## Crystals of space group P4/nmm: minimum optical phonon frequency, bulk modulus and elastic constant C13

The table lists the minimum optical phonon frequency, bulk modulus and elastic constant C13 of 9 crystals of space group P4/nmm, calculated with PET-MAD-S 1.6 in UPET 0.3.1.

| crystal | min. optical phonon at Γ (cm⁻¹) | bulk modulus (GPa) | C13 (GPa) |
|---|---|---|---|
| BaCuTe2 | 32.3 | 38.88 | 24 |
| SrAgSeCl | 45.7 | 41.85 | 30 |
| LaGaRu | 70.9 | 44.71 | 19 |
| LiZrPb2 | 36.7 | 57.66 | 33 |
| LaRuC | 69.3 | 97.13 | 56 |
| ZrWN | 58.9 | 177.83 | 109 |
| TaNbN | 106.1 | 244.06 | 152 |
| TaRuN | 88.1 | 263.93 | 147 |
| VWN | 76.9 | 272.98 | 146 |

The highest elastic constant C13 in the table belongs to TaNbN (152 GPa), the lowest to LaGaRu (19 GPa). Crystals with a higher elastic constant C13 mostly have a higher bulk modulus as well. TaNbN goes against this: its elastic constant C13 is higher than that of VWN (152 GPa against 146 GPa), yet its bulk modulus is lower (244.06 GPa against 272.98 GPa). The mean elastic constant C13 is 138 GPa among the 4 crystals that contain nitrogen and 32 GPa among the rest.